# Calculated values of elastic constant C33, volume per atom, basal-plane phonon-limited electron mobility at 300 K and phonon-limited hole mobility at 300 K: crystals that contain gallium

The table lists the elastic constant C33, volume per atom, basal-plane phonon-limited electron mobility at 300 K and phonon-limited hole mobility at 300 K of 10 crystals that contain gallium, calculated with PBEsol in Quantum ESPRESSO 7.5. For the mobility, the bands were fitted to HSE06 in VASP, and the electron–phonon couplings come from a GGA in Quantum ESPRESSO.

| crystal | C33 (GPa) | volume per atom (Å³) | basal-plane phonon-limited electron mobility at 300 K (cm²/(V s)) | hole mobility at 300 K (cm²/(V s)) |
|---|---|---|---|---|
| GaBPN (P3m1) | 442 | 11.714 | 877.1 | 207 |
| GaB2PN2 (I-4m2) | 415 | 9.546 | 344.4 | 224 |
| GaAl3N4 (I-42m) | 283 | 10.694 | 434.6 | 31 |
| ScGa2N3 (I-4m2) | 232 | 12.297 | 1084.8 | 96 |
| GaAlP2 (P3m1) | 181 | 20.248 | 392.1 | 165 |
| GaAlP2 (R3m) | 170 | 20.290 | 282.3 | 146 |
| GaAlP2 (P-4m2) | 132 | 20.257 | 181.2 | 134 |
| GaInP2 (P-4m2) | 114 | 22.606 | 2327.8 | 246 |
| GaAlAs2 (P-4m2) | 108 | 22.799 | 1318.8 | 222 |
| CaGaSiH (P3m1) | 70 | 16.440 | 355.0 | 414 |

The highest elastic constant C33 here belongs to GaBPN (442 GPa), and the lowest to CaGaSiH (70 GPa). There is a broad tendency for the elastic constant C33 to fall as the volume per atom rises, with some exceptions. The tendency does not hold for GaAlP2 (R3m) and CaGaSiH. Although GaAlP2 (R3m) has a larger volume per atom (20.290 Å³, against 16.440 Å³ for CaGaSiH), its elastic constant C33 of 170 GPa is higher than the 70 GPa of CaGaSiH. Crystals that contain nitrogen, of which there are 4, have a mean elastic constant C33 of 343 GPa. The rest average 129 GPa.